Results for films with (100) faces that contain oxygen: band gap and mean nearest-neighbour distance

Using CP2K with PBE, I calculated the band gap and mean nearest-neighbour distance of 13 films with (100) faces that contain oxygen, as listed below.

| crystal | crystal structure | film | band gap (eV) | mean nearest-neighbour distance (Å) |
|---|---|---|---|---|
| Al2O3(100) | – | 12 Å, Al at the surface | 4.4 | 1.80 |
| SiGeO4(100) | P2_1 | 4.4 Å | 4.0 | 1.66 |
| ZrSiO4(100) | I-4m2 | 3.7 Å | 3.6 | 1.77 |
| ScGaO3(100) | C2/m | 19.0 Å | 3.3 | 1.91 |
| AlGaO3(100) | – | 12 Å, Al at the surface | 2.9 | 1.86 |
| GeO2(100) | rutile | 4.4 Å | 2.4 | 1.84 |
| ScTaO4(100) | Cmmm | 6.7 Å | 1.5 | 1.89 |
| Zr3S2O4(100) | – | 7 Å, S at the surface | 1.4 | 2.15 |
| GeSnO4(100) | Cmmm | 9.7 Å | 0.3 | 1.94 |
| La2BiO2(100) | I4/mmm | 8.2 Å | 0.0 | 2.49 |
| TiWO4(100) | Cmmm | 13.3 Å | 0.0 | 1.92 |
| IrO2(100) | rutile | 11.4 Å | 0.0 | 1.97 |
| NbWO4(100) | – | 11 Å, O at the surface | 0.0 | 1.96 |

La2BiO2(100) had the largest mean nearest-neighbour distance in the table (2.49 Å), and SiGeO4(100) had the smallest mean nearest-neighbour distance (1.66 Å). There was a general tendency for a larger mean nearest-neighbour distance to go with a smaller band gap. This did not hold for Zr3S2O4(100) compared with TiWO4(100). With a larger mean nearest-neighbour distance of 2.15 Å against 1.92 Å, Zr3S2O4(100) still had a larger band gap, 1.4 eV against 0.0 eV. With almost equal mean nearest-neighbour distance, 1.91 Å for ScGaO3(100) and 1.89 Å for ScTaO4(100), the two still differed clearly in band gap, 3.3 eV against 1.5 eV.